The table below lists the bulk modulus, elastic constant C13, c-axis product of resistivity and mean free path and basal-plane Drude plasma energy of 6 crystals that contain silver, all calculated with PBEsol in VASP.

```
crystal	bulk modulus (GPa)	C13 (GPa)	c-axis product of resistivity and mean free path (×10⁻¹⁶ Ω m²)	basal-plane Drude plasma energy (eV)
AgSbTe2 (R-3m)	61.0	52.0	22.423	3.936
Ag2F (CdI2 type)	105.8	90.8	69.610	5.468
Al3NiAg2 (P4/mmm)	125.4	111.4	17.299	6.472
CoCu2Ag (P-6m2)	158.7	97.7	9.391	6.617
NiCu2Ag (P4mm)	161.5	155.2	9.511	5.862
CuAgRhIr (P3m1)	214.5	128.1	10.368	5.999
```

Sorted from the highest bulk modulus to the lowest bulk modulus, the list starts with CuAgRhIr at 214.5 GPa and ends with AgSbTe2 at 61.0 GPa. Crystals with a higher bulk modulus tend to have a higher elastic constant C13 as well, though this is not a strict rule. The tendency does not hold for CoCu2Ag and Al3NiAg2. The bulk modulus of CoCu2Ag is higher, 158.7 GPa compared with 125.4 GPa, but its elastic constant C13, 97.7 GPa, is lower than that of Al3NiAg2, 111.4 GPa. Averaged over the 3 crystals that contain copper, the bulk modulus is 178.2 GPa. For the remaining crystals the average is 97.4 GPa.